### Work function and mean nearest-neighbour distance for a set of films with (001) faces that contain bismuth

The following 11 films with (001) faces that contain bismuth were calculated with PBEsol in GPAW, and the table gives their work function and mean nearest-neighbour distance.

| crystal | crystal structure | film | work function (eV) | mean nearest-neighbour distance (Å) |
|---|---|---|---|---|
| SrCaBi4(001) | – | 9 Å, Sr at the surface | 3.2 | 3.134 |
| CaBi2(001) | – | 9 Å, Ca at the surface | 3.6 | 3.114 |
| PtBi2(001) | Pa-3 | 13.4 Å | 4.1 | 2.728 |
| NaYBi(001) | I4/mmm | 8.3 Å | 3.1 | 3.299 |
| PbBi(001) | – | 13 Å, Pb at the surface | 3.9 | 3.124 |
| ZnBi(001) | Pbca | 12.4 Å | 4.1 | 2.644 |
| InBi(001) | P4/nmm | 4.9 Å | 4.6 | 3.059 |
| GaRu2Bi(001) | P2_1 | 10.1 Å | 4.3 | 2.567 |
| SnPbBi2(001) | – | 13 Å, Sn at the surface | 4.4 | 3.036 |
| YBi(001) | rock salt | 12.5 Å | 4.1 | 3.077 |
| LuBi(001) | rock salt | 15.3 Å | 4.1 | 3.025 |

There is a tendency for the work function to be smaller in crystals whose mean nearest-neighbour distance is larger, with some exceptions. A counterexample is InBi(001) against ZnBi(001): its mean nearest-neighbour distance is larger (3.059 Å against 2.644 Å), but its work function of 4.6 eV is larger than the 4.1 eV of ZnBi(001).